The table lists electron affinity, band gap and ionisation energy for 8 films with (10-11) faces, calculated with PBE0@PBE in GPAW. The crystal structures used here had been relaxed with PBE.

```
crystal,crystal structure,film,electron affinity (eV),band gap (eV),ionisation energy (eV)
In2O3(10-11),R-3c,9.2 Å,5.5,2.94,8.4
ZnSnO3(10-11),R-3,8.9 Å,5.2,3.48,8.6
In2S3(10-11),R-3c,8.2 Å,4.9,2.86,7.7
NaSbO3(10-11),R-3,13.5 Å,3.9,4.22,8.1
Li2SnN2(10-11),P-3m1,7.6 Å,2.2,2.64,4.9
MgSiO3(10-11),R-3,7.9 Å,1.7,5.56,7.3
Li2HfN2(10-11),P-3m1,5.0 Å,0.8,2.89,3.7
C(10-11),P6_3/mmc,"4.8 Å, H-capped",0.4,4.56,4.9
```

Electron affinity ranges from 0.4 eV for C(10-11) to 5.5 eV for In2O3(10-11). The table shows a tendency for electron affinity to follow ionisation energy. Crystals with a higher ionisation energy mostly have a larger electron affinity. An exception: ZnSnO3(10-11) has a higher ionisation energy than In2O3(10-11) (8.6 eV, 8.4 eV), while its electron affinity of 5.2 eV is smaller than the 5.5 eV of In2O3(10-11).